The following values of the distance to the site's neighbours and change in volume per atom refer to 10 calcium-doped crystals and were obtained from PBEsol calculations performed with GPAW 26.7.0.

| crystal | crystal structure | defect | mean distance to neighbours (Å) | change in volume (%) |
|---|---|---|---|---|
| Cu2ZnSnS4 | I-42m | Ca-doped, cell of 32 atoms | 2.627 | 3.0 |
| Ga3AgAs2Se2 | P-4m2 | Ca-doped, cell of 32 atoms | 2.789 | 2.6 |
| InAs | zinc blende | Ca-doped, cell of 32 atoms | 2.799 | 1.4 |
| YGa3 | Cu3Au type | Ca-doped, cell of 32 atoms | 2.975 | 0.2 |
| SrB6 | Pm-3m | Ca-doped, cell of 56 atoms | 3.061 | −0.4 |
| SrGa2 | P6/mmm | Ca-doped, cell of 24 atoms | 3.393 | −1.2 |
| Sr | fcc | Ca-doped, cell of 27 atoms | 4.136 | −1.2 |
| BaAuAs | P6_3/mmc | Ca-doped, cell of 24 atoms | 3.376 | −2.0 |
| BaFe2As2 | I4/mmm | Ca-doped, cell of 25 atoms | 3.607 | −2.3 |
| BaCl2 | fluorite | Ca-doped, cell of 24 atoms | 2.968 | −3.0 |

Taken as a whole, the data suggest that a larger change in volume per atom is usually accompanied by a smaller distance to the site's neighbours. An exception is Ca-doped SrGa2 compared with Ca-doped BaCl2: its change in volume per atom is larger, −1.2 % against −3.0 %, yet its distance to the site's neighbours, 3.393 Å, is larger than the 2.968 Å of Ca-doped BaCl2. Of all entries, the change in volume per atom is largest for Ca-doped Cu2ZnSnS4 and smallest for Ca-doped BaCl2, the values being 3.0 % and −3.0 % respectively. Separating the 3 crystals that contain barium from the others gives mean change in volume per atom values of −2.4 % and 0.6 % respectively.